## Change in volume per atom and distance to the site's neighbours for a set of point defects in crystals that contain antimony

Below are the change in volume per atom and distance to the site's neighbours of 10 point defects in crystals that contain antimony. They come from r2SCAN calculations in the unnamed code.

```
crystal      crystal structure                                                                defect  change in volume (%)  mean distance to neighbours (Å)
AlIn4Sb2P3                 R3m                                            Sn-doped, cell of 30 atoms                −0.067                           2.6713
AlGaIn2Sb4                P3m1  Pb-doped, −2.4% biaxial strain in the (0001) plane, cell of 32 atoms                 0.987                           2.9072
Al3Ga3SbAs5               P3m1                                                              16.7% Si                −0.011                           2.5117
In7SbAs6                 I-4m2                                                              7.14% Sn                 1.017                           2.7628
LaPd2Sb2                P4/nmm                                                                25% Pb                 1.160                           2.7564
Bi5Sb3                     R3m                                                                10% Sn                −2.019                           2.9536
Cu3SbS4                  I-42m                                                                 25% N               −11.143                           1.9658
InSb                  wurtzite                                            Sn-doped, cell of 36 atoms                −0.110                           2.7867
In2SbP                     R3m                                                              7.14% Cd                −0.572                           2.6997
La3SbO3                   C2/m                                                                25% Ge                −0.457                           3.7934
```

We find no clear link between change in volume per atom and distance to the site's neighbours in these crystals. La3SbO3 with 25% Ge has the largest distance to the site's neighbours, 3.7934 Å. Cu3SbS4 with 25% N has the smallest distance to the site's neighbours, 1.9658 Å.